The table below lists density and mean nearest-neighbour distance for 9 crystals that contain hydrogen, calculated with MACE-MPA-0+D3(BJ) in MACE.

| crystal | density (g/cm³) | mean nearest-neighbour distance (Å) |
|---|---|---|
| Cd3H4O5 (P-3m1) | 5.33 | 1.4275 |
| BaH2 (P6_3/mmc) | 4.65 | 2.6692 |
| LaAlH6 (R-3m) | 3.78 | 1.8093 |
| K4NiPtH4 (P4/mmm) | 3.51 | 2.0809 |
| CaLiGeHO4 (P2_1) | 3.32 | 1.6375 |
| MgZnH4O4 (C2/m) | 3.24 | 1.1989 |
| K2ZnH2Br2 (P4/mmm) | 3.22 | 2.4597 |
| BaP2H4O4 (Ccce) | 2.95 | 1.5828 |
| RbH (rock salt) | 2.77 | 2.9577 |

Of all entries, Cd3H4O5 has the highest density (5.33 g/cm³) and RbH the lowest (2.77 g/cm³). A plot of the mean nearest-neighbour distance against the density for these crystals would show no clear trend. With a density of 3.24 g/cm³, MgZnH4O4 is close to K2ZnH2Br2 (3.22 g/cm³). The mean nearest-neighbour distance of the two is nonetheless quite different, 1.1989 Å for MgZnH4O4 and 2.4597 Å for K2ZnH2Br2.